**Crystals of two elements: bulk modulus, Young's modulus, volume per atom and Poisson's ratio**

Below, 7 crystals of two elements are listed together with their bulk modulus, Young's modulus, volume per atom and Poisson's ratio. All values were obtained from calculations with PBE+D3(BJ) in CP2K.

<table>
<tr><th>crystal</th><th>structure</th><th>bulk modulus (GPa)</th><th>Young's modulus (GPa)</th><th>volume per atom (Å³)</th><th>Poisson's ratio</th></tr>
<tr><td>InN</td><td>NiAs type</td><td>155.2</td><td>107</td><td>13.292</td><td>0.385</td></tr>
<tr><td>CdO</td><td>rock salt</td><td>133.3</td><td>127</td><td>13.383</td><td>0.341</td></tr>
<tr><td>ZnS</td><td>wurtzite</td><td>76.1</td><td>85</td><td>19.563</td><td>0.314</td></tr>
<tr><td>AlAs</td><td>wurtzite</td><td>72.3</td><td>101</td><td>22.763</td><td>0.268</td></tr>
<tr><td>TlAg</td><td>CsCl type</td><td>52.9</td><td>10</td><td>22.347</td><td>0.467</td></tr>
<tr><td>LiCl</td><td>rock salt</td><td>37.5</td><td>68</td><td>15.915</td><td>0.199</td></tr>
<tr><td>BiBr3</td><td>C2/m</td><td>11.1</td><td>14</td><td>35.776</td><td>0.283</td></tr>
</table>

Values of volume per atom extend from 13.292 Å³, calculated for InN, up to 35.776 Å³, calculated for BiBr3. As a rule, crystals whose bulk modulus is higher have a smaller volume per atom. An exception is formed by AlAs and LiCl: AlAs has the higher bulk modulus (72.3 GPa against 37.5 GPa), yet its volume per atom is larger (22.763 Å³ against 15.915 Å³).